### Computed work function and mean nearest-neighbour distance for films that contain titanium

The work function and mean nearest-neighbour distance of 12 films that contain titanium were computed at the PBEsol level with VASP. The table below gives the results.

| crystal | crystal structure | film | work function (eV) | mean nearest-neighbour distance (Å) |
|---|---|---|---|---|
| HfTiCN(110) | P4/mmm | 11.0 Å | 3.082 | 2.1253 |
| Ti2NbN3(001) | I4/mmm | 6.4 Å | 3.112 | 2.0754 |
| TiAlN2(11-20) | P3m1 | 7.9 Å | 3.223 | 1.8724 |
| TiWO4(100) | Pmn2_1 | 8.5 Å | 3.470 | 1.8785 |
| TiMoN(110) | Imma | 7.4 Å | 3.488 | 1.9803 |
| Ti2GaSeS2(100) | C2 | 7.1 Å | 3.855 | 2.4161 |
| ZrTiSi4(010) | Amm2 | 3.6 Å | 4.368 | 2.4369 |
| Ti6InPb(0001) | – | 10 Å, In at the surface | 4.390 | 2.7847 |
| Ti2SiGe(010) | P-6m2 | 3.5 Å | 4.476 | 2.4791 |
| TiZnPd2(110) | P4/mmm | 6.8 Å | 4.536 | 2.6136 |
| TiTaSi(001) | – | 7 Å, Ta at the surface | 4.700 | 2.5756 |
| TiW3(100) | C2/m | 4.5 Å | 4.715 | 2.5841 |

Where the mean nearest-neighbour distance was larger, the work function was usually larger too. HfTiCN(110) and TiWO4(100) went against this tendency. HfTiCN(110) had the larger mean nearest-neighbour distance (2.1253 Å against 1.8785 Å), yet its work function (3.082 eV) was smaller than that of TiWO4(100) (3.470 eV). A further departure was recorded for Ti6InPb(0001) relative to TiTaSi(001). Its mean nearest-neighbour distance was larger (2.7847 Å against 2.5756 Å), and its work function was nevertheless smaller (4.390 eV against 4.700 eV). The mean work function was 3.226 eV for the 4 crystals that contain nitrogen and 4.314 eV for all other entries.